# A table of calculated band gaps for crystals that contain selenium

Calculations with PBEsol in GPAW gave the band gaps for 15 crystals that contain selenium, which are tabulated below. Prior to these calculations, the structures were relaxed with r2SCAN. The column for mean atomic mass followed from the composition alone and did not depend on the calculations.

```
crystal,structure,band gap (eV),mean atomic mass (u)
ZnHgTeSe,P3m1,0.0,118.1
GeSb2Te2Se2,I-4m2,0.0,104.2
Co4Se3S5,R3,0.0,52.7
ZnSe,rock salt,0.0,72.2
Pb2SeS,P4/mmm,0.3,131.4
Pb2TeSe,Cm,0.6,155.2
K2Sn2Se5,C2/c,0.9,78.9
MgCd2Se3,Cc,1.1,81.0
Mg5PbSe4S2,Cm,1.6,59.1
Ga4Te2SeS3,Cm,1.9,70.9
LiGaSe2,I-42d,2.1,58.7
Mg4Se3S,P-6m2,2.1,45.8
Si4Se7S,C2,2.4,58.1
Na4Mg2SeS3,Fmm2,2.6,31.6
Be4SeS3,P-43m,3.7,26.4
```

A higher mean atomic mass was, as a rule, accompanied by a smaller band gap. One deviation concerned MgCd2Se3 and Co4Se3S5. Although MgCd2Se3 had the higher mean atomic mass, with 81.0 u against 52.7 u, its band gap (1.1 eV) was larger than that of Co4Se3S5 (0.0 eV). Pb2TeSe and ZnSe formed a further exception: the mean atomic mass of Pb2TeSe was higher (155.2 u against 72.2 u), whereas its band gap was larger (0.6 eV against 0.0 eV).